**Computed band gap and electron affinity of films that contain arsenic**

Calculations with WC, run in PySCF, gave the band gap and electron affinity of 6 films that contain arsenic, which are listed in the table. The crystal structures had been relaxed beforehand with r2SCAN.

```
crystal          crystal structure    film  band gap (eV)  electron affinity (eV)
Al2InAs3(11-20)               P3m1   6.2 Å          0.453                     4.7
Al2SbAs(11-20)                 R3m  10.5 Å          0.502                     4.4
AlTlAsP(11-20)                P3m1  10.3 Å          0.627                     4.3
CdSnAs2(110)                 I-42d   8.7 Å          0.676                     4.2
In3Sb2As(100)                I-4m2   4.5 Å          0.858                     3.9
InAs(110)              zinc blende   4.3 Å          1.539                     3.5
```

The order of the crystals by band gap was the exact reverse of their order by electron affinity.